Crystals that contain arsenic: mean nearest-neighbour distance, net spin moment per atom and density

We report here the mean nearest-neighbour distance, net spin moment per atom and density of 8 crystals that contain arsenic, each calculated with PBEsol in VASP 6.6.1.

| crystal | structure | mean nearest-neighbour distance (Å) | net moment per atom (μB) | density (g/cm³) |
|---|---|---|---|---|
| SmAsSe | P4/nmm | 2.85 | 1.70 | 7.5 |
| Mn2AgAuAs2 | P-4m2 | 2.54 | 1.16 | 9.4 |
| Cr6As5P | R32 | 2.39 | 1.06 | 6.7 |
| KCrAs2S7 | C2 | 2.30 | 0.27 | 2.8 |
| Fe6Ni2As3P | Pm | 2.25 | 0.66 | 8.5 |
| Sr2VAsO6 | P4/mmm | 2.09 | 0.09 | 5.7 |
| AlFe2As3O9 | Cmmm | 1.91 | 0.33 | 5.5 |
| Co2As2O7 | C2/m | 1.79 | 0.55 | 4.9 |

There is a clear tendency for the net spin moment per atom to be larger in crystals whose mean nearest-neighbour distance is larger. One departure from this trend involves KCrAs2S7 and Co2As2O7: although the mean nearest-neighbour distance of KCrAs2S7 is larger (2.30 Å versus 1.79 Å), its net spin moment per atom, 0.27 μB, is smaller than that of Co2As2O7, 0.55 μB. SmAsSe shows the largest mean nearest-neighbour distance in the set, 2.85 Å, and Co2As2O7 the smallest, 1.79 Å.